Table of maximum atomic spin moments for crystals that contain manganese

Calculated data: maximum atomic spin moments of 18 crystals that contain manganese. Method: WC. Program: Quantum ESPRESSO. Relaxation of the structures was done earlier, with PBEsol. Mean atomic mass does not depend on the calculations. The formula fixes it.

| crystal | structure | max. spin moment of an atom (μB) | mean atomic mass (u) |
|---|---|---|---|
| Mn2Au | Fmmm | 3.10 | 102.28 |
| MnAuP | P-62m | 3.29 | 94.29 |
| MnCoPd6 | P4/mmm | 3.83 | 94.05 |
| MnTe | I-4m2 | 4.05 | 91.27 |
| Mn2CrTe3 | C2/m | 3.73 | 90.78 |
| Mn2CdCo | F-43m | 3.26 | 70.30 |
| MnCoNiPd | P4mm | 3.41 | 69.75 |
| MnNi | CsCl type | 3.36 | 56.82 |
| TiMn2BiO6 | R3 | 3.79 | 46.27 |
| MnSnO3 | R3c | 3.92 | 44.33 |
| Ti2MnSnO6 | R3 | 4.08 | 36.54 |
| MnNiAs2O6 | R3m | 2.54 | 35.95 |
| MnAsO3 | R3m | 3.25 | 35.57 |
| MnN | wurtzite | 1.08 | 34.47 |
| MnCoNi2B4 | Pm | 0.49 | 34.31 |
| MnFeO3 | R3c | 3.33 | 31.76 |
| MnCO3 | R-3c | 4.17 | 22.99 |
| LiMnPO4 | Pnma | 4.11 | 22.41 |

MnCO3 has the largest maximum atomic spin moment in the table, 4.17 μB. MnCoNi2B4 has the smallest maximum atomic spin moment, 0.49 μB. There is no clear link between maximum atomic spin moment and mean atomic mass here. The maximum atomic spin moment is almost equal for Mn2CrTe3 (3.73 μB) and TiMn2BiO6 (3.79 μB). The mean atomic mass is not: 90.78 u against 46.27 u. The mean maximum atomic spin moment is 2.45 μB over the 4 crystals that contain nickel. Over the others it is 3.50 μB.

Makeability is not shown here. Some entries are crystals that exist only on paper.